Each of the 11 crystals that contain zinc in the table has its elastic constant C13 and Poisson's ratio listed, as calculated with PBE in SIESTA.

| crystal | structure | C13 (GPa) | Poisson's ratio |
|---|---|---|---|
| NaZnP | P4/nmm | 24 | 0.25 |
| HgZnTe2 | R3m | 26 | 0.32 |
| ZnCd2Te3 | I-4m2 | 30 | 0.34 |
| ZnHgSe2 | P3m1 | 35 | 0.36 |
| LaZnPO | P4/nmm | 37 | 0.26 |
| Zn2TeSe | P-4m2 | 39 | 0.31 |
| MgZnSe2 | R-3m | 40 | 0.24 |
| La2ZnAu | P4/mmm | 47 | 0.33 |
| ZnGeN2 | R-3m | 83 | 0.26 |
| ZnCuO2 | R3m | 105 | 0.41 |
| HfZnO3 | R3c | 131 | 0.31 |

The elastic constants C13 do not follow the Poisson's ratios in any recognisable pattern. No crystal here exceeds the Poisson's ratio of ZnCuO2, which is 0.41, and none falls below that of MgZnSe2, which is 0.24.